**Fermi velocity, volume per atom and minimum optical phonon frequency in a set of crystals of space group P4/mmm**

Below are the Fermi velocity, volume per atom and minimum optical phonon frequency of 9 crystals of space group P4/mmm. They were calculated with PBEsol. The program was the unnamed code.

| crystal | mean Fermi velocity (×10⁵ m/s) | volume per atom (Å³) | min. optical phonon at Γ (cm⁻¹) |
|---|---|---|---|
| Co2AgMo | 2.29 | 12.758 | 78.1 |
| TiTaW2 | 4.91 | 16.057 | 116.0 |
| Al2CoW | 4.11 | 13.162 | 118.3 |
| TaNbMo2 | 6.99 | 16.298 | 121.2 |
| TaCo2Cu | 4.18 | 11.928 | 145.9 |
| Al2CoIr | 4.17 | 12.351 | 160.4 |
| ZrTaB2 | 7.70 | 12.916 | 168.6 |
| HfNbC2 | 7.07 | 11.567 | 192.8 |
| TiTaCN | 7.96 | 10.169 | 216.7 |

The table shows a tendency. The volume per atom mostly falls as the minimum optical phonon frequency grows. TaNbMo2 and Co2AgMo go against this tendency. The minimum optical phonon frequency of TaNbMo2 is higher, at 121.2 cm⁻¹ against 78.1 cm⁻¹. Yet its volume per atom is larger, at 16.298 Å³ against 12.758 Å³. Among these crystals, the volume per atom is largest for TaNbMo2 (16.298 Å³). It is smallest for TiTaCN (10.169 Å³).